### Results for crystals of space group I4_1/amd that contain silicon: formation energy, elastic constant C12 and elastic constant C33

This table holds the calculated formation energy, elastic constant C12 and elastic constant C33 of 9 crystals of space group I4_1/amd that contain silicon. The calculations were done in MACE at the MACE-MPA-0 level.

```
crystal  formation energy (eV/atom)  C12 (GPa)  C33 (GPa)
CoRuSi4                       −0.37       1889        195
HfSiO4                        −3.37         78        493
CoPtSi4                       −0.45        147        186
VWSi4                         −0.40         94        529
HfSiS4                        −0.97         38        182
NbWSi4                        −0.42         76        591
ThSiO4                        −3.54         41        386
CoPdSi4                       −0.33        163        184
WMoSi4                        −0.44        120        574
```

Crystals with a higher elastic constant C12 mostly have a higher formation energy as well. An exception: CoPtSi4 has an elastic constant C12 of 147 GPa and VWSi4 one of 94 GPa, so the elastic constant C12 of CoPtSi4 is higher. Even so, the formation energy of CoPtSi4 (−0.45 eV/atom) is lower than that of VWSi4 (−0.40 eV/atom). The 3 crystals that contain cobalt have a mean formation energy of −0.38 eV/atom, while the others average −1.52 eV/atom.